Calculated volume per atom and maximum zone-centre phonon frequency without LO shift of crystals of space group P3m1

The table below collects the volume per atom and maximum zone-centre phonon frequency without LO shift of 19 crystals of space group P3m1, all of which were calculated with PBEsol in GPAW.

```
crystal     volume per atom (Å³)  max. phonon at Γ, no LO shift (cm⁻¹)
In3SbAsP                  29.085                                303.28
CdHgS2                    25.135                                292.05
CdPbSe2                   32.612                                180.34
WSiC2                     11.545                                786.00
AlGa2BAs4                 20.633                                582.97
Ge2SnTe3                  27.682                                166.38
Si5Ge                     20.551                                497.74
Si3Ge5                    21.776                                472.46
Al2InSb3                  30.739                                318.61
TaSi2B                    13.620                                501.35
Si3Ge                     20.742                                489.77
MgSiN2                    10.905                               1052.63
WMoC                      12.290                                638.19
Al3Sb2As                  27.001                                354.46
MgZnO2                    11.857                                534.72
GaCuPtAs                  16.203                                246.46
In4Sb2AsP                 30.345                                301.77
Al2InAsP2                 22.853                                434.78
CdPb2Te2Se                38.689                                148.02
```

The highest maximum zone-centre phonon frequency without LO shift in the table is found for MgSiN2, namely 1052.63 cm⁻¹, and the lowest for CdPb2Te2Se, namely 148.02 cm⁻¹. The volume per atom and the maximum zone-centre phonon frequency without LO shift tend to run in opposite directions here: a larger volume per atom usually goes together with a lower maximum zone-centre phonon frequency without LO shift. An exception can be seen in Al3Sb2As compared with GaCuPtAs, since Al3Sb2As has a larger volume per atom (27.001 Å³ as opposed to 16.203 Å³) but a higher maximum zone-centre phonon frequency without LO shift (354.46 cm⁻¹ as opposed to 246.46 cm⁻¹). Averaging the maximum zone-centre phonon frequency without LO shift separately gives 633.33 cm⁻¹ for the 6 crystals that contain silicon and 346.31 cm⁻¹ for the rest of the table.